For 10 point defects in crystals that contain molybdenum, I computed the outward shift of the neighbours and maximum shift of a host atom with UPET at the PET-OMAD-S level, and the results are collected in the following table.

```
crystal	crystal structure	defect	mean outward shift of neighbours (Å)	max. shift of a host atom (Å)
MoC	WC type	C vacancy, cell of 35 atoms	0.0	0.031
WMo5	P4/mmm	Mo vacancy (site 2 of 3), cell of 23 atoms	0.0	0.031
TiMoSi2	Pmn2_1	Mo-on-Ti antisite, cell of 32 atoms	0.0	0.037
V3Mo5	Im-3m	Mo vacancy (next to 2 Mo and 6 V), cell of 31 atoms	0.0	0.045
W3MoSi8	Cmmm	W vacancy (site 2 of 2), cell of 35 atoms	0.0	0.054
MoP	WC type	Mo vacancy, cell of 35 atoms	-0.1	0.063
Ti2AlMo	Heusler	Ti vacancy, cell of 31 atoms	-0.1	0.085
W2MoSi4Ge2	Imm2	W vacancy, cell of 26 atoms	0.0	0.089
WMoAs2P2	Cm	Mo vacancy, cell of 35 atoms	0.0	0.122
ZrMoN2	P-6m2	Mo vacancy, cell of 31 atoms	0.2	0.361
```

In this table, the outward shift of the neighbours and the maximum shift of a host atom show no clear relation to each other.